Computed density of states near the Fermi level and work function of films that contain aluminium

Below are 7 films that contain aluminium with their density of states near the Fermi level and work function. All values are calculated: PW91, run in GPAW. All structures had been relaxed with PBE first.

| crystal | crystal structure | film | DOS within 0.2 eV of the Fermi level (states/eV per atom) | work function (eV) |
|---|---|---|---|---|
| Al10Cu3Ru2(101) | – | 10 Å, Ru at the surface | 0.38 | 4.62 |
| Al2Cu(101) | – | 10 Å, Cu at the surface | 0.41 | 4.47 |
| LiAl3(100) | I4/mmm | 8.1 Å | 0.38 | 4.00 |
| GaAlSb2(010) | Cm | 11.2 Å | 0.30 | 4.34 |
| TiAl2(100) | Cmmm | 11.8 Å | 0.64 | 4.23 |
| Al4Cu3Ir2(100) | – | 9 Å, Ir at the surface | 0.48 | 4.88 |
| Al4AuPd(11-20) | R-3m | 6.4 Å | 0.48 | 4.54 |

I find no clear relation between the work function and the density of states near the Fermi level in this table. Of all entries, TiAl2(100) has the highest density of states near the Fermi level (0.64 states/eV per atom) and GaAlSb2(010) the lowest (0.30 states/eV per atom).